The table lists 14 crystals of two elements with their density and volume per atom, calculated with PBE in the unnamed code.

```
crystal             density (g/cm³)  volume per atom (Å³)
GaH3 (Cu3Au type)               4.4                   6.9
AlN (Pm-3m)                     3.3                  10.2
Ni2N (P4/mmm)                   6.2                  11.8
ZrC (P-3m1)                     6.6                  13.1
KH3 (Cu3Au type)                1.3                  13.8
Ag2Ir (I4/mmm)                 13.7                  16.5
ScAs3 (Cu3Au type)              5.8                  19.2
Cd3C (Pmmn)                     7.5                  19.2
SnAs2 (R3m)                     6.1                  24.3
CdS4 (P6/mmm)                   3.1                  25.5
In3O (P6/mmm)                   5.7                  26.2
TiTe (P6/mmm)                   5.2                  27.9
KP3 (R-3m)                      1.6                  34.2
Cs2Ga (P6/mmm)                  3.5                  52.9
```

The largest volume per atom belongs to Cs2Ga, at 52.9 Å³. The smallest belongs to GaH3, at 6.9 Å³. The volume per atom and the density vary here without a clear connection. Density is the mean atomic mass divided by the volume per atom. With mass in u and volume in Å³, multiplying by 1.6605 gives g/cm³.